# Maximum atomic spin moment and volume per atom for a set of crystals of space group Imm2

The values in the table below are the maximum atomic spin moment and volume per atom of 9 crystals of space group Imm2, calculated with LDA using SIESTA 5.4.2. I included the mean atomic mass, though it comes from the formula alone and not from the calculations.

```
crystal       max. spin moment of an atom (μB)  mean atomic mass (u)  volume per atom (Å³)
HfIn2Cu2SnO8                              0.08                  55.9                12.417
Zn2CoO3                                   2.31                  39.6                11.197
Hf2TiVO8                                  0.85                  48.6                10.917
MnZn2O3                                   4.24                  38.9                11.602
MnZnCdSe3                                 4.53                  78.3                24.608
NbFeIr2O8                                 0.79                  55.1                10.094
FeNiPd                                    2.81                  73.7                11.863
MnZnCdTe3                                 4.53                 102.6                30.207
MnZnCdS3                                  4.44                  54.8                21.098
```

The volume per atom follows the maximum atomic spin moment fairly well, in the sense that crystals whose maximum atomic spin moment is larger mostly have a larger volume per atom too. Zn2CoO3 and HfIn2Cu2SnO8 go against the trend. With a maximum atomic spin moment of 2.31 μB, Zn2CoO3 lies above HfIn2Cu2SnO8 at 0.08 μB, while its volume per atom is smaller, at 11.197 Å³ against 12.417 Å³. The volumes from LDA are usually slightly smaller than measured ones, and the densities correspondingly slightly too high.